Formation energy, volume per atom and density of crystals of space group Pmm2 that contain phosphorus

In this experiment 9 crystals of space group Pmm2 that contain phosphorus were calculated with PBEsol in the unnamed plane-wave code, and their formation energy, volume per atom and density are set out below. The mean atomic mass is fixed by the composition and is not an outcome of the calculations.

| crystal | mean atomic mass (u) | formation energy (eV/atom) | volume per atom (Å³) | density (g/cm³) |
|---|---|---|---|---|
| Na4Mn4As3P | 47.3 | -0.329 | 17.2 | 4.57 |
| Sr2InPS6 | 51.3 | -0.994 | 23.5 | 3.63 |
| Al2B4AsP5 | 27.2 | -0.222 | 14.5 | 3.12 |
| GaIn5BiP5 | 84.0 | -0.139 | 26.2 | 5.32 |
| AlIn3SbAsP2 | 78.8 | -0.195 | 26.8 | 4.87 |
| Ga3In3Sb2As2P2 | 84.1 | -0.160 | 26.3 | 5.30 |
| Na4Cr4As3P | 46.3 | -0.222 | 18.4 | 4.17 |
| GaInAsP | 72.6 | -0.255 | 24.0 | 5.03 |
| In3Sb2P | 103.2 | -0.083 | 31.3 | 5.47 |

The highest formation energy belongs to In3Sb2P (-0.083 eV/atom) and the lowest to Sr2InPS6 (-0.994 eV/atom). On the whole, the formation energy is higher where the density is higher. The tendency fails for Na4Mn4As3P relative to Al2B4AsP5: the density is higher for Na4Mn4As3P (4.57 g/cm³, as against 3.12 g/cm³), whereas the formation energy is lower (-0.329 eV/atom, as against -0.222 eV/atom).